# Crystals of space group I4mm: elastic constant C33 and c-axis product of resistivity and mean free path

Collected below are 17 crystals of space group I4mm and their elastic constant C33 and c-axis product of resistivity and mean free path, each value the result of a PBEsol calculation in VASP 6.6.1. A word of caution: calculations like these do not show that each crystal can be made, and some have never existed outside of paper.

<table>
<tr><th>crystal</th><th>C33 (GPa)</th><th>c-axis product of resistivity and mean free path (×10⁻¹⁶ Ω m²)</th></tr>
<tr><td>VWGe</td><td>386.65</td><td>5.67</td></tr>
<tr><td>AlWMo</td><td>305.49</td><td>6.92</td></tr>
<tr><td>CoNiCu</td><td>270.27</td><td>8.05</td></tr>
<tr><td>NiCuRu</td><td>270.92</td><td>8.49</td></tr>
<tr><td>Ti2NbC2N</td><td>618.51</td><td>8.58</td></tr>
<tr><td>HfTaNbC3</td><td>689.39</td><td>8.59</td></tr>
<tr><td>AlCoCu</td><td>205.89</td><td>11.06</td></tr>
<tr><td>AlNiAg</td><td>174.55</td><td>11.58</td></tr>
<tr><td>TiAlCo</td><td>196.17</td><td>12.98</td></tr>
<tr><td>TiAlRu</td><td>209.91</td><td>13.68</td></tr>
<tr><td>TiAlIr</td><td>186.16</td><td>13.92</td></tr>
<tr><td>SrMg2AlIn</td><td>64.40</td><td>14.89</td></tr>
<tr><td>LaGa3Pt</td><td>150.56</td><td>17.78</td></tr>
<tr><td>LaIrSi3</td><td>234.80</td><td>19.03</td></tr>
<tr><td>ScIrSi3</td><td>258.72</td><td>19.84</td></tr>
<tr><td>BaGa3Pt</td><td>116.62</td><td>23.34</td></tr>
<tr><td>SrMg2InSn</td><td>88.49</td><td>48.75</td></tr>
</table>

By and large, the higher the elastic constant C33, the smaller the c-axis product of resistivity and mean free path. ScIrSi3 and AlNiAg go against this tendency. ScIrSi3 has the higher elastic constant C33 (258.72 GPa against 174.55 GPa), yet its c-axis product of resistivity and mean free path is larger than that of AlNiAg: 19.84 ×10⁻¹⁶ Ω m² compared with 11.58 ×10⁻¹⁶ Ω m². Likewise, the elastic constant C33 of HfTaNbC3 is higher than that of AlWMo, 689.39 GPa compared with 305.49 GPa, and still its c-axis product of resistivity and mean free path is larger: 8.59 ×10⁻¹⁶ Ω m² for HfTaNbC3, 6.92 ×10⁻¹⁶ Ω m² for AlWMo. Looking at c-axis product of resistivity and mean free path alone, SrMg2InSn leads with 48.75 ×10⁻¹⁶ Ω m², and VWGe trails with 5.67 ×10⁻¹⁶ Ω m².